## Crystals that contain rhodium: formation energy, density of states near the Fermi level and Fermi velocity

The formation energy, density of states near the Fermi level and Fermi velocity of 12 crystals that contain rhodium were calculated with r2SCAN in the unnamed code and are gathered in the table that follows.

| crystal | formation energy (eV/atom) | DOS within 0.2 eV of the Fermi level (states/eV per atom) | mean Fermi velocity (×10⁵ m/s) |
|---|---|---|---|
| Cu2Rh (CdI2 type) | 0.041 | 0.822 | 3.8 |
| CuAgRhIr (P3m1) | 0.162 | 0.873 | 4.0 |
| LiIn2Rh (Heusler) | -0.496 | 0.351 | 9.5 |
| CuRh (P3m1) | 0.057 | 1.022 | 3.5 |
| CuRhMo2 (P4mm) | 0.126 | 1.171 | 2.4 |
| Al2CuRh (C2/m) | -0.484 | 0.326 | 7.4 |
| AlRhRuW (P4mm) | -0.497 | 0.577 | 5.4 |
| TiAlCuRh (F-43m) | -0.675 | 0.748 | 3.1 |
| TiAlCoRh (P4mm) | -0.726 | 0.598 | 2.9 |
| PtRhIr2 (P4/mmm) | 0.248 | 1.065 | 4.9 |
| Ti2PtRh (P4/mmm) | -0.839 | 1.118 | 3.5 |
| LiAl2Rh (Heusler) | -0.747 | 0.352 | 8.6 |

The density of states near the Fermi level ranges from 0.326 states/eV per atom for Al2CuRh to 1.171 states/eV per atom for CuRhMo2. Sorting the table by Fermi velocity shows the density of states near the Fermi level changing in the opposite direction in most cases, if not in all. Compare PtRhIr2 with TiAlCoRh. The former has the higher Fermi velocity, 4.9 ×10⁵ m/s against 2.9 ×10⁵ m/s, but its density of states near the Fermi level is higher, 1.065 states/eV per atom against 0.598 states/eV per atom. Taking only the 5 crystals that contain aluminium, the density of states near the Fermi level averages 0.520 states/eV per atom, whereas the others average 0.917 states/eV per atom.

Whether every one of these crystals can be synthesised is not something these calculations reveal, and some are known only as hypothetical structures.